Density of states near the Fermi level, defect formation energy and maximum shift of a host atom of hydrogen interstitials

This table covers 12 hydrogen interstitials. The columns give density of states near the Fermi level, defect formation energy and maximum shift of a host atom, calculated with PBEsol using the unnamed code.

| crystal | crystal structure | defect | DOS within 0.4 eV of the Fermi level (states/eV per atom) | defect formation energy (eV) | max. shift of a host atom (Å) |
|---|---|---|---|---|---|
| Pt4Si3Ge | Pm | H interstitial, cell of 33 atoms | 0.26 | 1.3 | 0.233 |
| AgAu3 | C2/m | H interstitial, cell of 37 atoms | 0.27 | 0.7 | 0.121 |
| Nb2W2CN3 | Pm | H interstitial, cell of 25 atoms | 0.27 | 1.2 | 0.054 |
| Hf2Ti4C3N3 | Cm | H interstitial, cell of 25 atoms | 0.30 | 1.2 | 0.091 |
| Hf2AlN | P6_3/mmc | H interstitial, cell of 33 atoms | 0.33 | -0.2 | 0.093 |
| NiSi | P2_13 | H interstitial, cell of 33 atoms | 0.37 | 1.4 | 0.090 |
| SiSn | Ama2 | H interstitial, cell of 49 atoms | 0.37 | 0.2 | 0.348 |
| Nb2C | CdI2 type | H interstitial, −1% biaxial strain in the (0001) plane, cell of 28 atoms | 0.44 | -0.8 | 0.025 |
| LaS | rock salt | H interstitial, cell of 33 atoms | 0.51 | -0.1 | 0.146 |
| Hf2Cu | I4/mmm | H interstitial, −0.8% biaxial strain in the (001) plane, cell of 28 atoms | 0.59 | -0.5 | 0.128 |
| Ta8Pt | I4/mmm | H interstitial, cell of 28 atoms | 0.75 | -0.4 | 0.054 |
| Nb | bcc | H interstitial, cell of 33 atoms | 1.27 | -0.6 | 0.076 |

The highest defect formation energy belongs to the H interstitial in NiSi. The lowest belongs to the H interstitial in Nb2C. As a tendency, a higher density of states near the Fermi level goes with a lower defect formation energy. The H interstitial in NiSi and the H interstitial in AgAu3 go against the tendency. The density of states near the Fermi level is higher for the H interstitial in NiSi, at 0.37 states/eV per atom against 0.27 states/eV per atom. Its defect formation energy is still higher, at 1.4 eV against 0.7 eV. Averaged over the 3 crystals that contain silicon, the defect formation energy is 1.0 eV. The remaining crystals give 0.1 eV. All defects are treated as neutral. The energies refer to exchange of atoms with the pure elements.